### Computed transverse speed of sound, shear modulus, volume per atom and Poisson's ratio for crystals that contain sulfur

Below are calculated values for 14 crystals that contain sulfur. The table gives the transverse speed of sound, shear modulus, volume per atom and Poisson's ratio, computed with Stillinger-Weber in LAMMPS 22 Jul 2025.

```
crystal        structure  transverse speed of sound (km/s)  shear modulus (GPa)  volume per atom (Å³)  Poisson's ratio
ZnCd3Te2S2            Pm                             2.336                   29                27.855            0.282
CdZnS2            Pmc2_1                             2.673                   32                22.181            0.301
Hg3Se2S            I-4m2                             1.587                   20                27.091            0.339
Zn3Cd2HgS6            Pm                             2.413                   30                22.210            0.326
Cd3HgTe2S2            Cm                             1.970                   24                29.120            0.298
ZnHg2S3             P3m1                             2.019                   27                23.201            0.350
Cd4Hg2SeS5          P3m1                             2.366                   33                25.389            0.273
Cd6Te2SeS3          Pmm2                             2.303                   29                28.118            0.264
Cd4TeSeS2          I-42m                             2.416                   32                27.670            0.256
Cd6SeS5               Cm                             2.816                   40                25.293            0.228
Cd4TeSeS2             P1                             2.400                   31                27.642            0.256
Zn4Cd2Te2SeS3         Cm                             2.491                   32                24.654            0.307
Zn3CdHg2S6            P1                             2.118                   25                22.289            0.341
ZnCd2HgSe2S2          Pm                             2.303                   31                24.951            0.290
```

The shear modulus ranges from 20 GPa for Hg3Se2S to 40 GPa for Cd6SeS5. In general, a higher shear modulus goes with a higher transverse speed of sound. An exception to the trend: Cd4Hg2SeS5 has a higher shear modulus than CdZnS2 (33 GPa against 32 GPa), but a lower transverse speed of sound (2.366 km/s against 2.673 km/s).